### Calculated formation energy and volume per atom of crystals that contain copper

The table below collects the formation energy and volume per atom of 10 crystals that contain copper, all of which were calculated with MACE-MPA-0 in MACE.

```
crystal,formation energy (eV/atom),volume per atom (Å³)
ZnCu2SnO4 (P-3m1),-1.014,13.714
Al2CuPt (P2_1),-0.660,14.113
InCuO2 (R3m),-1.015,14.276
Al2CuPt (P4mm),-0.552,14.543
Al3Cu3Ru2 (P-6m2),-0.146,14.599
TlCuO2 (P-4m2),-0.631,14.728
TaCu (C2/m),0.237,15.330
NiCuAgSn (R3m),0.041,15.633
Cu2GeS3 (Cm),-0.269,18.795
NiCu2SnS4 (I-42m),-0.327,19.199
```

Within this set, NiCu2SnS4 has the largest volume per atom, at 19.199 Å³, whereas ZnCu2SnO4 has the smallest volume per atom, at 13.714 Å³. In most cases, a crystal whose formation energy is higher than that of another also has the larger volume per atom of the two, though some pairs depart from this pattern.

An exception can be seen in TaCu compared with NiCu2SnS4, since TaCu has a higher formation energy (0.237 eV/atom as opposed to -0.327 eV/atom) but a smaller volume per atom (15.330 Å³ as opposed to 19.199 Å³). Taken as a group, the 3 crystals that contain oxygen show a mean volume per atom of 14.239 Å³, compared with 16.030 Å³ for the others.